**Calculated mean nearest-neighbour distance, effective hole mass, minimum direct gap and effective electron mass of crystals of three elements**

For 11 crystals of three elements, the mean nearest-neighbour distance, effective hole mass, minimum direct gap and effective electron mass were calculated with RPBE+D3, using VASP 6.6.1, and are collected in the table that follows.

```
crystal   structure  mean nearest-neighbour distance (Å)  hole mass (mₑ)  minimum direct gap (eV)  electron mass (mₑ)
In2SeS       Pmn2_1                               2.6045           0.431                    1.461                0.27
GaBP2         P-4m2                               2.1162           0.243                    0.805                0.26
MgZn2O3       I-4m2                               1.9990           0.716                    1.476                0.23
AlB3As4       P-43m                               2.1725           0.220                    0.879                0.22
AlInP2       Pmn2_1                               2.4136           0.327                    1.554                0.21
InAlN2       Pmn2_1                               1.9572           0.437                    1.011                0.18
Al4SbAs3       P3m1                               2.4981           0.272                    0.665                0.15
Al2SbAs       P-4m2                               2.5462           0.195                    0.787                0.14
AlInAs2      Pmn2_1                               2.5103           0.134                    0.609                0.06
Ga3AlAs4       Amm2                               2.4720           0.107                    0.662                0.04
InAlSb2      Pmn2_1                               2.7199           0.084                    0.402                0.04
```

A general tendency may be observed here: the larger the minimum direct gap, the larger, as a rule, the effective hole mass. Consider, as a counterexample, AlB3As4 and Al4SbAs3. The minimum direct gap is 0.879 eV for AlB3As4 and 0.665 eV for Al4SbAs3, whereas the effective hole mass is 0.220 mₑ and 0.272 mₑ, so the effective hole mass of AlB3As4 is smaller despite its larger minimum direct gap. The effective hole mass ranges from 0.084 mₑ for InAlSb2 to 0.716 mₑ for MgZn2O3.